For this part of the report, 9 crystals of space group P-43m that contain phosphorus were calculated with PBE in the unnamed code, and their lattice parameter a and Young's modulus are given in the table.

```
crystal     a (Å)  Young's modulus (GPa)
Al3BP4       5.28                  146.6
In4PN3       5.28                  109.0
In4P3N       5.73                   84.1
Li4Zn4AsP3   5.80                  114.4
Li4Zn4As3P   5.91                  102.4
In4AsP3      6.01                   75.6
Zn3Sb2P4     6.02                   18.6
Cd3Sb2P4     6.25                   30.0
Y3ZnTlP4     6.49                   26.2
```

In4AsP3 and Zn3Sb2P4 had almost the same lattice parameter a (6.01 Å and 6.02 Å), but their Young's modulus differed clearly, at 75.6 GPa and 18.6 GPa. I found that a larger lattice parameter a usually went together with a lower Young's modulus. The trend was broken by Li4Zn4AsP3 and In4PN3: although the lattice parameter a of Li4Zn4AsP3 (5.80 Å) was larger than that of In4PN3 (5.28 Å), its Young's modulus (114.4 GPa) was higher than that of In4PN3 (109.0 GPa). The mean lattice parameter a was 6.05 Å for the 4 crystals that contain zinc and 5.71 Å for the remaining ones.